Listed here are 7 crystals of space group P6_3mc that contain oxygen with their transverse speed of sound, elastic constant C11, longitudinal speed of sound and elastic constant C12, as calculated with PBEsol in the unnamed plane-wave code.

```
crystal  transverse speed of sound (km/s)  C11 (GPa)  longitudinal speed of sound (km/s)  C12 (GPa)
YScCO                                3.82        231                                 7.2         91
CaAlAsO                              3.46        141                                 6.0         49
MgZn2O3                              2.98        200                                 6.4        116
CaGaAsO                              2.90        142                                 5.1         52
CaInAsO                              2.48        114                                 4.5         46
Zn2CdO3                              2.15        161                                 5.2        100
CaHgSO                               1.81        104                                 4.0         56
```

On the whole, the longitudinal speed of sound is higher where the elastic constant C11 is higher. CaGaAsO has a higher elastic constant C11 than CaAlAsO (142 GPa against 141 GPa), yet its longitudinal speed of sound is lower: 5.1 km/s against 6.0 km/s. In the series CaAlAsO 141 GPa, CaGaAsO 142 GPa, CaInAsO 114 GPa a single element descends its group, and the elastic constant C11 rises at some steps and falls at others. No crystal here exceeds the elastic constant C11 of YScCO, which is 231 GPa, and none falls below that of CaHgSO, which is 104 GPa. Taking only the 4 crystals that contain calcium, I get a mean elastic constant C11 of 125 GPa. For the rest the mean is 197 GPa.